The table below collects the ionisation energy, electron affinity and band gap for 13 films that contain scandium, computed with PBE in VASP 6.6.1.

| crystal | crystal structure | film | ionisation energy (eV) | electron affinity (eV) | band gap (eV) |
|---|---|---|---|---|---|
| ScCuS2(11-20) | P3m1 | 3.8 Å | 5.33 | 3.7 | 1.6 |
| Sc2GeTe3Se(100) | Imm2 | 5.8 Å | 4.93 | 4.1 | 0.9 |
| La2YSc3In3N9(010) | – | 7 Å, La at the surface | 3.33 | 2.1 | 1.2 |
| Sc4AlN5(110) | I4/mmm | 4.5 Å | 3.46 | 2.7 | 0.8 |
| Y2ScAlN4(11-20) | R3m | 4.9 Å | 3.30 | 2.9 | 0.4 |
| ScAlIn2N4(010) | Cm | 3.4 Å | 4.93 | 3.3 | 1.6 |
| Sc3AlInN5(010) | Imm2 | 6.8 Å | 4.01 | 2.8 | 1.2 |
| YSc2In2N5(010) | Imm2 | 4.7 Å | 3.85 | 2.5 | 1.3 |
| ScH2Cl(11-20) | P6/mmm | 5.4 Å | 4.66 | 4.1 | 0.6 |
| Sc2Al3GaN6(100) | C2/m | 13.6 Å | 3.73 | 2.9 | 0.8 |
| YSc2N3(010) | Immm | 9.4 Å | 3.32 | 3.2 | 0.2 |
| ScN(001) | rock salt | 4.5 Å | 3.34 | 2.9 | 0.5 |
| Sc3InN4(010) | P2_1/m | 4.9 Å | 3.69 | 3.2 | 0.5 |

Of all the crystals here, ScCuS2(11-20) gives the highest ionisation energy, 5.33 eV, and Y2ScAlN4(11-20) the lowest ionisation energy, 3.30 eV. On the whole, band gap and ionisation energy go up together, in the sense that crystals whose band gap is larger mostly have a higher ionisation energy.

One exception is La2YSc3In3N9(010) against ScH2Cl(11-20): La2YSc3In3N9(010) has the larger band gap (1.2 eV against 0.6 eV), yet its ionisation energy is lower, 3.33 eV against 4.66 eV. If we take just the 10 crystals that contain nitrogen, their ionisation energy averages 3.70 eV, against 4.97 eV for the other crystals.